Below are density and volume per atom of 8 crystals that contain palladium. All values were calculated in GPAW 26.7.0 with PBE.

| crystal | density (g/cm³) | volume per atom (Å³) |
|---|---|---|
| Na2PdO6 (R-3) | 3.831 | 11.96 |
| CuPdIr2B2 (Cc) | 13.014 | 12.25 |
| NiPdSiGe (Pm) | 7.675 | 14.38 |
| PdRuGe2 (Pmn2_1) | 9.374 | 15.62 |
| CdPd5As (P4/mmm) | 10.283 | 16.60 |
| CuPdIr4 (P4/mmm) | 15.241 | 17.05 |
| MnInAgPd (F-43m) | 9.259 | 17.22 |
| SrPd2 (cubic Laves) | 7.989 | 20.82 |

Of all entries, SrPd2 has the largest volume per atom and Na2PdO6 the smallest volume per atom, at 20.82 Å³ and 11.96 Å³. Across the table, volume per atom and density vary without a clear relation. The relation used is density = mean atomic mass / volume per atom. In u and Å³, a factor of 1.6605 converts the result to g/cm³. Although CuPdIr4 and MnInAgPd have almost equal volume per atom (17.05 Å³, 17.22 Å³), the density is 15.241 g/cm³ for CuPdIr4 and 9.259 g/cm³ for MnInAgPd.